The table holds calculated Drude plasma energy and volume per atom for 7 crystals that contain tin. The method was r2SCAN, and the program was the unnamed code.

```
crystal	structure	Drude plasma energy (eV)	volume per atom (Å³)
TiPd2Sn	Heusler	3.78	16.52
ScPd2Sn	Heusler	4.52	17.48
LuPd2Sn	Heusler	4.89	18.51
Au2Sn	I4/mmm	7.48	20.11
RhSn2	fluorite	6.18	21.30
CuSn2	fluorite	8.81	22.13
PdSn2	fluorite	6.68	22.68
```

PdSn2 has the largest volume per atom in the table, 22.68 Å³. The smallest volume per atom belongs to TiPd2Sn, with 16.52 Å³. The Drude plasma energy and the volume per atom mostly rise together. A crystal with a higher Drude plasma energy usually has a larger volume per atom. The trend has exceptions. One is Au2Sn. Its Drude plasma energy is 7.48 eV, above the 6.18 eV of RhSn2. But its volume per atom, 20.11 Å³, is smaller than the 21.30 Å³ of RhSn2. On average, the volume per atom is 18.80 Å³ for the crystals that contain palladium, of which there are 4. It is 21.18 Å³ for the rest.